Below you will find 14 crystals of two elements. Their maximum atomic spin moment, Fermi velocity and density of states near the Fermi level were computed with LDA in Quantum ESPRESSO 7.5. The geometries come from an earlier relaxation with PBEsol.

| crystal | structure | max. spin moment of an atom (μB) | mean Fermi velocity (×10⁵ m/s) | DOS within 0.2 eV of the Fermi level (states/eV per atom) |
|---|---|---|---|---|
| NiCu3 | R-3m | 0.0 | 5.483 | 0.52 |
| MnRu | CsCl type | 2.8 | 4.616 | 0.72 |
| CoCu3 | R-3m | 1.5 | 4.214 | 0.70 |
| MnNi | CsCl type | 3.3 | 3.437 | 0.83 |
| NiPt | R-3m | 0.8 | 3.293 | 1.54 |
| CoPt | Pmma | 1.9 | 3.175 | 1.04 |
| MnFe | CsCl type | 1.7 | 3.048 | 1.19 |
| InCo | CsCl type | 0.2 | 2.928 | 0.78 |
| FeNi | P4/nmm | 2.3 | 2.869 | 1.00 |
| CrB2 | P6/mmm | 0.3 | 2.776 | 0.87 |
| MnCo | CsCl type | 2.5 | 2.745 | 1.09 |
| FeCo | Cmme | 2.4 | 2.614 | 1.19 |
| NiPt | WC type | 0.8 | 2.441 | 1.73 |
| CoNi | CsCl type | 1.6 | 2.079 | 1.85 |

If you compare pairs of crystals, the one with the higher density of states near the Fermi level mostly has the lower Fermi velocity. An example that breaks the pattern: NiPt (R-3m) (density of states near the Fermi level 1.54 states/eV per atom, Fermi velocity 3.293 ×10⁵ m/s) and CrB2 (density of states near the Fermi level 0.87 states/eV per atom, Fermi velocity 2.776 ×10⁵ m/s). Although the density of states near the Fermi level of NiPt (R-3m) is higher, its Fermi velocity is higher. The highest density of states near the Fermi level in the table belongs to CoNi (1.85 states/eV per atom). The lowest density of states near the Fermi level belongs to NiCu3 (0.52 states/eV per atom).